For 7 nitrogen vacancies, the density of states near the Fermi level, outward shift of the neighbours and maximum shift of a host atom were calculated with r2SCAN in VASP 6.6.1 and are given in the table.

| crystal | crystal structure | defect | DOS within 0.4 eV of the Fermi level (states/eV per atom) | mean outward shift of neighbours (Å) | max. shift of a host atom (Å) |
|---|---|---|---|---|---|
| ZrN | rock salt | N vacancy, cell of 31 atoms | 0.347 | 0.0 | 0.025 |
| Hf8N5 | P-4m2 | N vacancy (site 4 of 4), cell of 25 atoms | 0.403 | 0.0 | 0.060 |
| HfN | NiAs type | N vacancy, cell of 35 atoms | 0.249 | 0.0 | 0.071 |
| Zr2Ti2CN3 | R3m | N vacancy (next to 6 Ti), cell of 31 atoms | 0.329 | 0.1 | 0.098 |
| TiNbCN | P4/mmm | N vacancy, cell of 31 atoms | 0.388 | 0.1 | 0.124 |
| Ba3N | P6_3/mcm | N vacancy, cell of 23 atoms | 0.964 | 0.2 | 0.250 |
| Ba3NaN | P6_3/mmc | N vacancy, cell of 29 atoms | 0.844 | 0.2 | 0.252 |

The outward shift of the neighbours mostly increases along with the maximum shift of a host atom. The largest maximum shift of a host atom in the table is found for the N vacancy in Ba3NaN (0.252 Å), the smallest for the N vacancy in ZrN (0.025 Å).